Boron-doped crystals that contain carbon: maximum gap near the Fermi level, change in volume per atom and distance to the site's neighbours

To get a feel for how such data can be read, we start from a table of 9 boron-doped crystals that contain carbon. Their maximum gap near the Fermi level, change in volume per atom and distance to the site's neighbours were calculated with GFN1-xTB in tblite 0.8.0.

```
crystal  crystal structure                                                               defect  max. gap near the Fermi level (eV)  change in volume (%)  mean distance to neighbours (Å)
SiC                   Imm2  B-doped, +2.25% biaxial strain in the (110) plane, cell of 32 atoms                               1.562                 0.702                           2.0043
Si7SnC8                 Cm                                            B-doped, cell of 32 atoms                               1.697                 1.275                           2.0212
Si4SnC5                R3m                                            B-doped, cell of 40 atoms                               1.889                 1.095                           1.9725
C                     Ia-3                                            B-doped, cell of 32 atoms                               2.481                 0.857                           1.6277
Si5SnC6                 Cm                                            B-doped, cell of 36 atoms                               2.482                -2.259                           1.7769
GeC                 P6_3mc                                            B-doped, cell of 36 atoms                               3.005                -3.033                           1.7501
SiGe5C6               P31m                                            B-doped, cell of 36 atoms                               3.180                 1.105                           2.0499
GeC7                 P-43m                                            B-doped, cell of 64 atoms                               4.622                -2.561                           1.6156
SiC7                 P-42m     B-doped, −1% biaxial strain in the (001) plane, cell of 32 atoms                               4.978                -2.622                           1.6112
```

There is a clear trend between the distance to the site's neighbours and the change in volume per atom. On the whole, the crystals with a larger distance to the site's neighbours also show a larger change in volume per atom. We should not expect the rule to hold for every pair. For B-doped Si5SnC6 and B-doped C, the distance to the site's neighbours values are 1.7769 Å and 1.6277 Å, so B-doped Si5SnC6 has the larger one, but the change in volume per atom values are -2.259 % and 0.857 %, and the change in volume per atom of B-doped Si5SnC6 is smaller.

Likewise, B-doped GeC and B-doped GeC7 do not follow the pattern. With 1.7501 Å, B-doped GeC has the larger distance to the site's neighbours, compared with 1.6156 Å for B-doped GeC7, and yet the change in volume per atom of B-doped GeC, which is -3.033 %, is smaller than that of B-doped GeC7, which is -2.561 %. Of all the crystals listed, B-doped Si7SnC8 has the largest change in volume per atom (1.275 %) and B-doped GeC the smallest (-3.033 %). A similar distance to the site's neighbours does not guarantee a similar change in volume per atom, as B-doped C and B-doped GeC7 show. With 1.6277 Å and 1.6156 Å, their distance to the site's neighbours hardly differs, but the change in volume per atom is 0.857 % and -2.561 % respectively.